The calculations used MACE-MPA-0 in MACE and cover 7 point defects in crystals that contain oxygen. For each, the table gives the outward shift of the neighbours and defect formation energy.

| crystal | crystal structure | defect | mean outward shift of neighbours (Å) | defect formation energy (eV) |
|---|---|---|---|---|
| Si2GeSnO8 | C2 | O vacancy (site 2 of 4), cell of 23 atoms | 0.04 | 3.9 |
| HfSnO4 | P-42_1m | Hf vacancy, cell of 47 atoms | 0.12 | 16.7 |
| HfO2 | P4_2/nmc | Hf vacancy, +1% biaxial strain in the (001) plane, cell of 23 atoms | 0.38 | 16.0 |
| AlAuO2 | P6_3/mmc | O vacancy, cell of 31 atoms | −0.18 | 3.8 |
| Y2HfSiO7 | Cm | O vacancy (site 1 of 5), cell of 32 atoms | 0.03 | 6.5 |
| MgZnO2 | Amm2 | O vacancy (site 1 of 6), cell of 23 atoms | −0.08 | 5.6 |
| Zr2HfTiO8 | P-42m | Ti-on-Zr antisite, cell of 24 atoms | −0.02 | 1.7 |

The largest outward shift of the neighbours in the table belongs to the Hf vacancy in HfO2, at 0.38 Å, and the smallest outward shift of the neighbours to the O vacancy in AlAuO2, at −0.18 Å. Crystals with a larger outward shift of the neighbours tend to have a higher defect formation energy as well. The O vacancy in Si2GeSnO8 and the O vacancy in Y2HfSiO7 run against this tendency. The O vacancy in Si2GeSnO8 has the larger outward shift of the neighbours of the two (0.04 Å against 0.03 Å), yet its defect formation energy is lower (3.9 eV against 6.5 eV). For the 4 crystals that contain hafnium, the mean outward shift of the neighbours is 0.13 Å. The remaining crystals average −0.07 Å. Each defect is neutral. The reported energies correspond to exchange of atoms with the pure elements.